### Calculated lattice parameter c, formation energy, density of states near the Fermi level and mean nearest-neighbour distance for crystals of the NiAs type

For 6 crystals of the NiAs type, the lattice parameter c, formation energy, density of states near the Fermi level and mean nearest-neighbour distance were calculated with AM05 in Quantum ESPRESSO, and the results are collected below.

\begin{tabular}{lrrrr}
\hline
crystal & c (Å) & formation energy (eV/atom) & DOS within 0.2 eV of the Fermi level (states/eV per atom) & mean nearest-neighbour distance (Å) \\
\hline
ZnAu & 5.385 & -0.098 & 0.26 & 2.6378 \\
TiGe & 6.435 & -0.448 & 0.49 & 2.5942 \\
ZrN & 5.437 & -1.807 & 0.26 & 2.2767 \\
RuSi & 5.930 & -0.438 & 0.51 & 2.4077 \\
NbN & 5.497 & -1.251 & 0.20 & 2.1914 \\
HfN & 5.384 & -1.810 & 0.25 & 2.2507 \\
\hline
\end{tabular}

On the whole, the density of states near the Fermi level is higher where the mean nearest-neighbour distance is larger, although the rule is not strict. ZnAu and RuSi provide a counterexample. The mean nearest-neighbour distance of ZnAu is larger (2.6378 Å against 2.4077 Å), but the density of states near the Fermi level of ZnAu is lower (0.26 states/eV per atom against 0.51 states/eV per atom). Averaged over the 3 crystals that contain nitrogen, the density of states near the Fermi level comes to 0.24 states/eV per atom. For the remaining crystals the mean is 0.42 states/eV per atom.